Formation energy and mean nearest-neighbour distance across crystals of the CsCl type that contain silver

For 9 crystals of the CsCl type that contain silver, formation energy and mean nearest-neighbour distance were calculated with MACE-MPA-0, using MACE 0.3.16. The results are tabulated below.

| crystal | formation energy (eV/atom) | mean nearest-neighbour distance (Å) |
|---|---|---|
| ScAg | −0.286 | 2.98 |
| LiAg | −0.226 | 2.75 |
| ZnAg | −0.048 | 2.75 |
| InAg | 0.018 | 3.02 |
| CuAg | 0.118 | 2.70 |
| NbAg | 0.537 | 2.88 |
| CoAg | 0.571 | 2.67 |
| AgMo | 0.963 | 2.81 |
| AgW | 1.165 | 2.79 |

In this set, mean nearest-neighbour distance does not follow formation energy in any clear way. At the top of the mean nearest-neighbour distance range is InAg with 3.02 Å. At the bottom is CoAg with 2.67 Å.